### Formation energy, mean nearest-neighbour distance and density of crystals of three elements

Here you find 11 crystals of three elements with their formation energy, mean nearest-neighbour distance and density, all calculated with PBEsol using VASP 6.6.1.

| crystal | structure | formation energy (eV/atom) | mean nearest-neighbour distance (Å) | density (g/cm³) |
|---|---|---|---|---|
| Zr2TaAu | Ama2 | −0.29 | 2.7384 | 12.165 |
| Ta2PtO6 | P4_2/mnm | −2.14 | 2.0008 | 10.129 |
| Hf2SnC | P6_3/mmc | −0.86 | 2.4569 | 11.959 |
| SmAgO3 | cubic perovskite | −1.37 | 2.1626 | 7.979 |
| Ru8Si7Ge | Cm | −0.56 | 2.4356 | 8.322 |
| CaMn2Te3 | P-3m1 | −0.46 | 2.8999 | 5.765 |
| Al3InN4 | Pmmm | −0.86 | 2.0507 | 5.515 |
| FeAuO2 | C2/m | −0.80 | 1.9953 | 10.042 |
| Ag9AuBi2 | Cmmm | 0.04 | 2.8869 | 11.772 |
| HfNiSi | half-Heusler | −0.86 | 2.4770 | 9.413 |
| Sc5NiN6 | P-3m1 | −1.63 | 2.1830 | 4.813 |

As a rule, where the mean nearest-neighbour distance is larger, the formation energy is higher too. Among the exceptions I count Sc5NiN6 and FeAuO2. Here the crystal with the larger mean nearest-neighbour distance, Sc5NiN6 (2.1830 Å against 1.9953 Å), has the lower formation energy (−1.63 eV/atom against −0.80 eV/atom).